Data set: point defects in crystals that contain germanium and their defect formation energy, density of states near the Fermi level and maximum shift of a host atom

Each row of the table is one of 16 point defects in crystals that contain germanium. The columns give defect formation energy, density of states near the Fermi level and maximum shift of a host atom, calculated with r2SCAN and the unnamed program.

| crystal | crystal structure | defect | defect formation energy (eV) | DOS within 0.4 eV of the Fermi level (states/eV per atom) | max. shift of a host atom (Å) |
|---|---|---|---|---|---|
| Ge3Sn | Fmm2 | Sn-on-Ge antisite (next to 2 Ge and 2 Sn), cell of 32 atoms | 0.415 | 0.1 | 0.16 |
| SiGe | C2/c | Ge vacancy, cell of 31 atoms | 1.923 | 0.2 | 1.18 |
| WGe2 | I4/mmm | W vacancy, cell of 47 atoms | 1.241 | 0.2 | 0.05 |
| SiGe5Sn6 | Cm | Ge vacancy (site 4 of 5), cell of 23 atoms | 2.540 | 0.2 | 0.54 |
| Si4Ge3C | P-42m | Ge vacancy (site 2 of 2), −3% biaxial strain in the (001) plane, cell of 31 atoms | 1.634 | 0.2 | 0.56 |
| Pt8Si5Ge3 | Cm | Pt-on-Ge antisite (site 2 of 3), cell of 32 atoms | 0.487 | 0.2 | 0.30 |
| W4Si5Ge3 | Amm2 | Si-on-W antisite (next to 2 Ge and 8 Si), cell of 24 atoms | 4.815 | 0.2 | 0.20 |
| VWSi2Ge2 | Amm2 | Si-on-W antisite, cell of 36 atoms | 3.885 | 0.3 | 0.06 |
| ScAgGe | P-62m | Ag interstitial, cell of 28 atoms | 3.607 | 0.3 | 1.27 |
| RhGe | P2_13 | Ge-on-Rh antisite, cell of 32 atoms | 4.656 | 0.4 | 0.20 |
| Ta2SiGe | Pmm2 | Ge vacancy, cell of 31 atoms | 2.135 | 0.4 | 0.16 |
| Zr2TaGe2 | P4/mbm | Ge-on-Zr antisite, cell of 40 atoms | 4.144 | 0.4 | 0.11 |
| Ti5Ge3N | P6_3/mcm | O interstitial, cell of 37 atoms | -1.576 | 0.5 | 2.11 |
| Ti2SiGe | C2/m | Si-on-Ge antisite, +2.4% biaxial strain in the (001) plane, cell of 36 atoms | -0.376 | 0.5 | 0.42 |
| W5Ge3 | P6_3/mcm | W-on-Ge antisite, cell of 32 atoms | -0.375 | 0.6 | 0.19 |
| Ta3Ge | Pm-3n | Ge-on-Ta antisite, cell of 32 atoms | 0.976 | 0.6 | 0.14 |

Of all the crystals, the O interstitial in Ti5Ge3N has the largest maximum shift of a host atom, with 2.11 Å. At the other end stands the W vacancy in WGe2, with 0.05 Å. Plotting the defect formation energy against the maximum shift of a host atom would give a scattered picture. In this table the two show no clear connection. All defects here carry no charge. The energies refer to exchange of atoms with the pure elements.